**Elastic constant C11 and elastic constant C12 across crystals that contain platinum**

This memo reports elastic constant C11 and elastic constant C12 for 12 crystals that contain platinum. All values come from SevenNet-l3i5 calculations in SevenNet 0.13.0.

```
crystal,C11 (GPa),C12 (GPa)
PtS (rock salt),140,126.9
Fe8Co7Pt (P4/mmm),100,86.8
CoNiPtRu3 (P4mm),386,190.7
Fe3Pd3Pt2 (P-4m2),136,183.4
Al5NiPt4 (P3m1),133,128.1
MnFeNi3Pt3 (P-4m2),303,192.4
FeNi2Pt (P-6m2),253,159.2
Pt4Bi7Sb (R3),104,77.5
PdPtSi (P6_3/mmc),176,299.4
AuPt2Sn (Heusler),157,184.1
Al2Pt9Ge (P-3m1),307,173.0
Co6NiPt (P-6m2),290,167.4
```

Crystals with a higher elastic constant C12 mostly have a higher elastic constant C11 as well. One exception is PdPtSi compared with Al2Pt9Ge. Its elastic constant C12 is higher (299.4 GPa against 173.0 GPa), while its elastic constant C11 is lower (176 GPa against 307 GPa). We see a further exception in Fe3Pd3Pt2 versus FeNi2Pt. The elastic constant C12 of Fe3Pd3Pt2 is higher (183.4 GPa against 159.2 GPa for FeNi2Pt), and still the elastic constant C11 of Fe3Pd3Pt2 is lower, at 136 GPa against 253 GPa.